## Maximum zone-centre phonon frequency without LO shift, volume per atom and density of crystals that contain lead

PET-OMat-S calculations in UPET gave the maximum zone-centre phonon frequency without LO shift, volume per atom and density listed here for 17 crystals that contain lead.

```
crystal      structure  max. phonon at Γ, no LO shift (cm⁻¹)  volume per atom (Å³)  density (g/cm³)
MgPbSeS           P3m1                                   309                31.388             4.53
GeSn3Pb4            P2                                   179                38.290             6.82
Pb5Te2S3         I-4m2                                   209                40.993             5.62
Ag2Pb3           P-3m1                                    89                27.649            10.06
Cd2Pb3SeS4         R3m                                   238                25.032             6.99
SiSnPb2P4          I-4                                   454                25.788             5.51
ZrTiPb2O6         P4mm                                   795                14.256             7.57
Zn4PbSe5           R3m                                   215                26.237             5.47
GePb3C2             Pm                                   465                23.456             8.47
Pb5TeS4          I-4m2                                   216                38.604             5.56
Si2Sn3Pb3         Pmm2                                   298                34.406             6.24
Li2TiPbSe4        Pmm2                                   307                23.169             5.24
Al7Pb           P4/mmm                                   281                18.878             4.35
HgPbS2           P-4m2                                   227                31.516             6.22
Na2CoPbO4         C2/m                                   490                12.522             6.23
ZnPb2Te2Se        P3m1                                   144                31.266             7.20
HgPt10Si2Pb       Pmmm                                   353                16.638            17.21
```

The maximum zone-centre phonon frequency without LO shift is highest for ZrTiPb2O6, at 795 cm⁻¹, and lowest for Ag2Pb3, at 89 cm⁻¹. Broadly, volume per atom and maximum zone-centre phonon frequency without LO shift run opposite, so a larger volume per atom usually means a lower maximum zone-centre phonon frequency without LO shift. Pb5TeS4 goes against this: its volume per atom is larger than that of Ag2Pb3 (38.604 Å³ against 27.649 Å³), yet its maximum zone-centre phonon frequency without LO shift is higher (216 cm⁻¹ against 89 cm⁻¹).